Outward shift of the neighbours, maximum shift of a host atom and defect formation energy in point defects in crystals that contain silicon

We calculated the outward shift of the neighbours, maximum shift of a host atom and defect formation energy of 13 point defects in crystals that contain silicon. The method was MACE-MPA-0. The program was MACE. The results are collected in the table below.

```
crystal	crystal structure	defect	mean outward shift of neighbours (Å)	max. shift of a host atom (Å)	defect formation energy (eV)
SiO2	C2	Si vacancy (site 3 of 4), cell of 23 atoms	0.0	1.20	14.215
Si3GeO8	Immm	Si vacancy (site 1 of 2), cell of 35 atoms	0.1	0.13	13.238
LuScSi2O7	C2	O vacancy (site 2 of 4), cell of 32 atoms	0.0	0.72	6.402
Si5Ge7N16	P1	N vacancy (site 16 of 16), cell of 27 atoms	-0.1	0.21	2.974
Si4Ge	C2	Ge vacancy, cell of 29 atoms	-0.3	0.30	2.589
Si3Ge4Sn	Amm2	Ge vacancy (next to 4 Si), −2% biaxial strain in the (001) plane, cell of 31 atoms	-0.2	0.24	2.529
CoNiPt2Si4	Pm	Si vacancy (site 2 of 4), cell of 31 atoms	0.0	0.11	2.086
SiGe3	Cm	Si vacancy (site 1 of 3), cell of 35 atoms	-0.2	0.37	2.070
RuMo3Si8	Cmmm	Mo vacancy (site 1 of 2), cell of 23 atoms	-0.1	0.17	1.853
W3Si4Ge2	Fmm2	Si vacancy (next to 2 Ge, 3 Si and 5 W), cell of 26 atoms	0.0	0.16	1.584
Ti2SiGe	P2/m	Ti vacancy, cell of 23 atoms	-0.1	0.14	1.424
SiGeSn2	R3m	Si-on-Ge antisite, cell of 28 atoms	0.0	0.05	0.250
Si2GeSn	P-4m2	Si-on-Ge antisite, cell of 32 atoms	0.0	0.03	-0.003
```

A pattern appears when we sort by defect formation energy. As the defect formation energy becomes higher, the maximum shift of a host atom mostly becomes larger. Some crystals may break the pattern. Here is one exception. The defect formation energy of the Si vacancy in Si3GeO8 is 13.238 eV, and that of the Si vacancy in SiGe3 is 2.070 eV. So the Si vacancy in Si3GeO8 has the higher defect formation energy. But the maximum shift of a host atom of the Si vacancy in Si3GeO8 is smaller: 0.13 Å, compared with 0.37 Å for the Si vacancy in SiGe3. The Si vacancy in CoNiPt2Si4 and the Si vacancy in W3Si4Ge2 give a further exception. Look first at the defect formation energy. The Si vacancy in CoNiPt2Si4 has 2.086 eV, and the Si vacancy in W3Si4Ge2 has 1.584 eV. Now look at the maximum shift of a host atom. The Si vacancy in CoNiPt2Si4 has 0.11 Å, and the Si vacancy in W3Si4Ge2 has 0.16 Å. So the maximum shift of a host atom of the Si vacancy in CoNiPt2Si4 is smaller, even though its defect formation energy is higher.

The defects are neutral. Their energies refer to exchanging atoms with the pure elements.